## Results: band gap, density and mean nearest-neighbour distance for crystals that contain potassium

I ran PBEsol calculations in GPAW for 10 crystals that contain potassium and collected their band gap, density and mean nearest-neighbour distance in the table below. With PBEsol, calculated band gaps tend to come out smaller than measured band gaps.

| crystal | structure | band gap (eV) | density (g/cm³) | mean nearest-neighbour distance (Å) |
|---|---|---|---|---|
| K2CdHgCl6 | P4/mmm | 0.0 | 3.589 | 2.7854 |
| KVO2 | P4/mmm | 0.0 | 4.081 | 2.2332 |
| K2Hg2SbAs | P-6m2 | 0.0 | 5.902 | 3.0048 |
| CsKSn2Br6 | P4/mmm | 0.2 | 3.851 | 3.1123 |
| K2Hg2SbP | P-6m2 | 0.0 | 5.696 | 2.9619 |
| K3BrO | Pm-3m | 0.9 | 2.570 | 2.7961 |
| KBiS2 | P4/mmm | 0.0 | 5.209 | 2.8450 |
| KTlO2 | Fd-3m | 0.0 | 4.151 | 2.5507 |
| K3NbO8 | I-42m | 2.8 | 3.152 | 1.8240 |
| KOs2O6 | Fd-3m | 0.0 | 6.711 | 2.0328 |

I see no clear relation between density and mean nearest-neighbour distance in this table. I get the largest mean nearest-neighbour distance for CsKSn2Br6, at 3.1123 Å, and the smallest mean nearest-neighbour distance for K3NbO8, at 1.8240 Å.